Calculated band gap and lattice parameter a of crystals with the half-Heusler structure that contain arsenic

The table lists the band gap and lattice parameter a of 8 crystals with the half-Heusler structure that contain arsenic, calculated with LDA in ABINIT 10.8.3. The mean atomic mass is given for reference. It comes from the formula, not from the calculations.

```
crystal  band gap (eV)  a (Å)  mean atomic mass (u)
InIrAs           0.000   6.11                 127.3
TaRuAs           0.540   5.86                 119.0
CaAuAs           0.000   6.41                 104.0
ZrCoAs           1.242   5.72                  75.0
NbFeAs           0.528   5.59                  74.6
MgAgAs           0.000   6.13                  69.0
LiCdAs           0.000   6.15                  64.8
LiZnAs           0.773   5.79                  49.1
```

The lattice parameter a and the band gap tend to move in opposite directions. Where the lattice parameter a is larger, the band gap is mostly smaller. The tendency does not hold for LiZnAs and NbFeAs. Although LiZnAs has the larger lattice parameter a, 5.79 Å against 5.59 Å, its band gap of 0.773 eV is larger than the 0.528 eV of NbFeAs. The lattice parameter a ranges from 5.59 Å for NbFeAs to 6.41 Å for CaAuAs.